What the table holds is the outward shift of the neighbours, maximum shift of a host atom and defect formation energy of 12 point defects in crystals that contain phosphorus, and every value comes from a MACE-MPA-0 calculation run in MACE.

```json
[
  {"crystal": "Ga3In2As2P3", "crystal structure": "Cm", "defect": "In-on-Ga antisite (next to 1 As and 3 P), cell of 30 atoms", "mean outward shift of neighbours (Å)": 0.13, "max. shift of a host atom (Å)": 0.141, "defect formation energy (eV)": 0.3},
  {"crystal": "AlB2PN2", "crystal structure": "Imm2", "defect": "B vacancy (next to 4 N), cell of 29 atoms", "mean outward shift of neighbours (Å)": 0.35, "max. shift of a host atom (Å)": 0.386, "defect formation energy (eV)": 0.7},
  {"crystal": "GaInSbP", "crystal structure": "R3m", "defect": "Sb vacancy (next to 1 Ga and 3 In), cell of 31 atoms", "mean outward shift of neighbours (Å)": -0.33, "max. shift of a host atom (Å)": 0.595, "defect formation energy (eV)": 0.9},
  {"crystal": "In2SbP", "crystal structure": "P3m1", "defect": "Sb vacancy (site 2 of 2), cell of 31 atoms", "mean outward shift of neighbours (Å)": -0.33, "max. shift of a host atom (Å)": 0.657, "defect formation energy (eV)": 1.0},
  {"crystal": "MoP", "crystal structure": "P6_3/mmc", "defect": "Mo vacancy (site 2 of 2), cell of 31 atoms", "mean outward shift of neighbours (Å)": -0.08, "max. shift of a host atom (Å)": 0.084, "defect formation energy (eV)": 2.1},
  {"crystal": "In5As4P", "crystal structure": "R3m", "defect": "In vacancy (site 2 of 5), cell of 29 atoms", "mean outward shift of neighbours (Å)": -0.32, "max. shift of a host atom (Å)": 0.325, "defect formation energy (eV)": 2.4},
  {"crystal": "AlIn2AsP2", "crystal structure": "P-3m1", "defect": "Al vacancy, cell of 23 atoms", "mean outward shift of neighbours (Å)": 0.13, "max. shift of a host atom (Å)": 0.132, "defect formation energy (eV)": 2.4},
  {"crystal": "Al3SbAsP", "crystal structure": "P3m1", "defect": "Al vacancy (next to 3 As and 1 Sb), cell of 23 atoms", "mean outward shift of neighbours (Å)": -0.27, "max. shift of a host atom (Å)": 0.430, "defect formation energy (eV)": 2.4},
  {"crystal": "B3PN2", "crystal structure": "P3m1", "defect": "B vacancy (next to 3 N), cell of 23 atoms", "mean outward shift of neighbours (Å)": 0.12, "max. shift of a host atom (Å)": 0.124, "defect formation energy (eV)": 2.7},
  {"crystal": "Al3Ga3AsP5", "crystal structure": "Cm", "defect": "Al vacancy (next to 1 As and 3 P), cell of 23 atoms", "mean outward shift of neighbours (Å)": -0.20, "max. shift of a host atom (Å)": 0.411, "defect formation energy (eV)": 3.6},
  {"crystal": "Al2GaIn2P5", "crystal structure": "R3m", "defect": "Al vacancy (site 2 of 2), cell of 29 atoms", "mean outward shift of neighbours (Å)": -0.10, "max. shift of a host atom (Å)": 0.239, "defect formation energy (eV)": 3.7},
  {"crystal": "ZrP2", "crystal structure": "Pnma", "defect": "Zr-on-P antisite (6-fold site), cell of 24 atoms", "mean outward shift of neighbours (Å)": -0.08, "max. shift of a host atom (Å)": 0.230, "defect formation energy (eV)": 4.2}
]
```

- Split the table into the 3 crystals that contain antimony and the others, and the mean outward shift of the neighbours is -0.31 Å for the first group and -0.01 Å for the second.
- Most of the time, the crystal with the larger outward shift of the neighbours is the one with the smaller maximum shift of a host atom.
- Take the B vacancy in AlB2PN2 and the Mo vacancy in MoP, though. The outward shift of the neighbours of the B vacancy in AlB2PN2 is larger, 0.35 Å to -0.08 Å, but its maximum shift of a host atom, at 0.386 Å, is larger than the 0.084 Å of the Mo vacancy in MoP.

Here we treat the defects as neutral, and the energies assume atoms are exchanged with the pure elements.